Calculated Poisson's ratio, density of states near the Fermi level and shear modulus of crystals that contain boron

For 11 crystals that contain boron we collect here the Poisson's ratio, density of states near the Fermi level and shear modulus, obtained from calculations with PBEsol in Quantum ESPRESSO.

| crystal | structure | Poisson's ratio | DOS within 0.2 eV of the Fermi level (states/eV per atom) | shear modulus (GPa) |
|---|---|---|---|---|
| HfB2 | P6/mmm | 0.134 | 0.10 | 256 |
| BAsC2 | Pmm2 | 0.155 | 0.02 | 206 |
| YB2C2 | P4/mbm | 0.211 | 0.18 | 133 |
| LaB2C2 | P4/mbm | 0.215 | 0.19 | 122 |
| FeW2B2 | Immm | 0.252 | 0.53 | 216 |
| HfVB2 | P4/mmm | 0.254 | 0.38 | 117 |
| InBAs2 | P-4m2 | 0.277 | 0.05 | 43 |
| HfB | rock salt | 0.284 | 0.54 | 92 |
| AlB2AsP2 | P3m1 | 0.300 | 0.23 | 50 |
| MgNi3B | Pm-3m | 0.359 | 0.75 | 52 |
| YPt3B | R-3m | 0.395 | 0.46 | 44 |

The shear modulus is highest for HfB2 (256 GPa) and lowest for InBAs2 (43 GPa). As a rule, crystals with a higher shear modulus tend to have a lower Poisson's ratio, though the tendency is not strict.

A counterexample is provided by MgNi3B and InBAs2. With a shear modulus of 52 GPa, MgNi3B lies above InBAs2 at 43 GPa, but its Poisson's ratio, at 0.359, is higher than the 0.277 found for InBAs2. The pair of FeW2B2 and YB2C2 also runs against the trend. The shear modulus of FeW2B2 is higher, at 216 GPa compared with 133 GPa for YB2C2, but its Poisson's ratio of 0.252 is higher than the 0.211 found for YB2C2.